This entry records the longitudinal speed of sound, shear modulus and formation energy of 11 crystals of space group C2. The values came from PET-MAD-S 1.6 calculations run in UPET.

\begin{tabular}{lrrr}
\hline
crystal & longitudinal speed of sound (km/s) & shear modulus (GPa) & formation energy (eV/atom) \\
\hline
CuAg3Hg2Sn2Te8 & 3.04 & 12.20 & -0.1880 \\
CaMgZn2Sn2Se8 & 3.16 & 11.93 & -0.8906 \\
In2Ag2Te3S & 3.22 & 12.95 & -0.4183 \\
ZnCdCu4Ge2Te8 & 3.64 & 21.30 & -0.2313 \\
ZnGa4CdSe8 & 3.72 & 23.54 & -0.7490 \\
Ga3InCd2S8 & 4.06 & 19.50 & -0.8272 \\
Ta4Ru3Os & 4.60 & 94.46 & -0.3260 \\
ZnCdCu4Sn2S8 & 4.72 & 25.65 & -0.5719 \\
Ti2WMoSi4Ge4 & 6.44 & 116.97 & -0.2833 \\
In2B3N5 & 7.60 & 103.29 & -0.4979 \\
Si3Ge3N8 & 9.40 & 133.05 & -0.6714 \\
\hline
\end{tabular}

The shear modulus was highest for Si3Ge3N8 (133.05 GPa) and lowest for CaMgZn2Sn2Se8 (11.93 GPa). In most cases, a crystal with a higher shear modulus also showed a higher longitudinal speed of sound. Against this tendency, the longitudinal speed of sound of CuAg3Hg2Sn2Te8 (3.04 km/s) was lower than that of CaMgZn2Sn2Se8 (3.16 km/s), even though CuAg3Hg2Sn2Te8 had the higher shear modulus (12.20 GPa against 11.93 GPa). For the 3 crystals that contain germanium, the mean shear modulus came to 90.44 GPa. For the remaining crystals it came to 37.94 GPa.